Below are 12 crystals of three elements with their transverse speed of sound, elastic constant C33, elastic constant C12 and mean nearest-neighbour distance. The values come from PBE calculations run in the unnamed code.

| crystal | structure | transverse speed of sound (km/s) | C33 (GPa) | C12 (GPa) | mean nearest-neighbour distance (Å) |
|---|---|---|---|---|---|
| RuBiO3 | R3c | 2.3 | 130.99 | 186 | 2.1283 |
| Ti2Nb3N5 | R-3m | 4.6 | 441.20 | 176 | 2.1584 |
| LuGaO3 | R3c | 2.8 | 163.14 | 143 | 2.0077 |
| Hf2GeN4 | I-42d | 2.8 | 257.66 | 142 | 1.9326 |
| Hf2SiC | P4/mmm | 3.0 | 344.36 | 127 | 2.5079 |
| NbPO5 | P4/nmm | 3.6 | 60.18 | 60 | 1.6034 |
| MgZnSe2 | P4/mmm | 2.7 | 110.67 | 38 | 2.7204 |
| Al2SbAs | P3m1 | 2.9 | 120.93 | 36 | 2.5428 |
| SrClF | P4/nmm | 2.4 | 63.97 | 25 | 2.7213 |
| Pb3Te2S | P-3m1 | 1.8 | 62.21 | 23 | 3.1557 |
| KBiS2 | R-3m | 2.2 | 60.14 | 21 | 2.9590 |
| InAlSb2 | P-4m2 | 2.2 | 63.63 | 18 | 2.7496 |

Crystals with a higher elastic constant C12 tend to have a smaller mean nearest-neighbour distance. Not every crystal fits. Ti2Nb3N5 has the higher elastic constant C12 (176 GPa, against 60 GPa for NbPO5) but the larger mean nearest-neighbour distance (2.1584 Å, against 1.6034 Å). The mean nearest-neighbour distance ranges from 1.6034 Å for NbPO5 to 3.1557 Å for Pb3Te2S.